We calculated effective electron mass and band gap for 8 crystals of space group R3 with GLLB-SC in GPAW, and the results are collected in the table below. We did not relax the structures in this step. That had already been done with r2SCAN. The mean atomic mass column is worked out from the formula and is not an output of the calculations.

| crystal | electron mass (mₑ) | mean atomic mass (u) | band gap (eV) |
|---|---|---|---|
| Cd3Se2S | 0.120 | 88 | 1.7 |
| Al2Se3 | 0.218 | 58 | 2.7 |
| Zr3Ge3N8 | 0.895 | 43 | 3.7 |
| MgCdGeSnO6 | 0.286 | 42 | 3.6 |
| Al2GaInO6 | 0.355 | 33 | 5.7 |
| ZnCdSi2O6 | 0.374 | 33 | 5.2 |
| NaLiNb2O6 | 1.589 | 31 | 5.7 |
| YAl3O6 | 0.464 | 27 | 8.6 |

Of all the crystals listed, YAl3O6 has the largest band gap (8.6 eV) and Cd3Se2S the smallest (1.7 eV). Sorting by band gap mostly sorts by mean atomic mass in reverse: crystals with a larger band gap generally show a lower mean atomic mass. Zr3Ge3N8 goes against this: its band gap is larger than that of MgCdGeSnO6 (3.7 eV against 3.6 eV), yet its mean atomic mass is higher (43 u against 42 u). For band gap, the mean is 5.8 eV across the 5 crystals that contain oxygen and 2.7 eV across the others.